The table below lists the volume per atom and density of 7 crystals that contain nitrogen, calculated with r2SCAN in the unnamed code. You do not need a calculation for the mean atomic mass: it is determined by the formula alone.

| crystal | structure | volume per atom (Å³) | density (g/cm³) | mean atomic mass (u) |
|---|---|---|---|---|
| RuMoN2 | P3m1 | 10.18 | 9.2 | 56 |
| Zr3HfN4 | I4/mmm | 11.94 | 8.8 | 64 |
| Nb2MoN3 | P-6m2 | 10.60 | 8.5 | 54 |
| Zr2NbCN2 | Pm | 12.83 | 6.8 | 53 |
| ZrTiN2 | R3m | 13.59 | 5.1 | 42 |
| GaIn2B3P3N3 | P31m | 13.15 | 4.9 | 39 |
| ScAl2B2N5 | R3m | 9.35 | 3.4 | 19 |

- In this table, the volume per atom and the density show no clear relation.
- Density is the mean atomic mass divided by the volume per atom. With the mass in u and the volume in Å³, multiplying by 1.6605 gives the density in g/cm³.
- The volume per atom ranges from 9.35 Å³ for ScAl2B2N5 to 13.59 Å³ for ZrTiN2.
- Among the crystals in the table, 3 contain zirconium. Their mean volume per atom is 12.79 Å³, compared with 10.82 Å³ for all others.